Each of the 6 crystals that contain platinum below appears with its density of states near the Fermi level, Fermi velocity and elastic constant C12, computed with optB88-vdW in SIESTA 5.4.2.

```json
[
  {"crystal": "TiPt", "structure": "CsCl type", "DOS within 0.2 eV of the Fermi level (states/eV per atom)": 1.486, "mean Fermi velocity (×10⁵ m/s)": 3.74, "C12 (GPa)": 208.62},
  {"crystal": "CoPt3", "structure": "Cu3Au type", "DOS within 0.2 eV of the Fermi level (states/eV per atom)": 1.474, "mean Fermi velocity (×10⁵ m/s)": 2.87, "C12 (GPa)": 183.74},
  {"crystal": "MnPt3", "structure": "Cu3Au type", "DOS within 0.2 eV of the Fermi level (states/eV per atom)": 0.815, "mean Fermi velocity (×10⁵ m/s)": 3.92, "C12 (GPa)": 181.04},
  {"crystal": "PdPtS2", "structure": "R3m", "DOS within 0.2 eV of the Fermi level (states/eV per atom)": 0.585, "mean Fermi velocity (×10⁵ m/s)": 5.50, "C12 (GPa)": 68.97},
  {"crystal": "Pt3Sn", "structure": "Cu3Au type", "DOS within 0.2 eV of the Fermi level (states/eV per atom)": 0.292, "mean Fermi velocity (×10⁵ m/s)": 2.95, "C12 (GPa)": 169.13},
  {"crystal": "Pt3Pb", "structure": "Cu3Au type", "DOS within 0.2 eV of the Fermi level (states/eV per atom)": 0.290, "mean Fermi velocity (×10⁵ m/s)": 2.91, "C12 (GPa)": 156.35}
]
```

On the whole, the density of states near the Fermi level follows the elastic constant C12, with a higher elastic constant C12 usually accompanied by a higher density of states near the Fermi level. For Pt3Sn and PdPtS2, the tendency is reversed. Although Pt3Sn has the higher elastic constant C12 (169.13 GPa against 68.97 GPa), its density of states near the Fermi level of 0.292 states/eV per atom is lower than that of PdPtS2, 0.585 states/eV per atom. With almost equal elastic constant C12, 183.74 GPa for CoPt3 and 181.04 GPa for MnPt3, the two differ clearly in density of states near the Fermi level: 1.474 states/eV per atom against 0.815 states/eV per atom.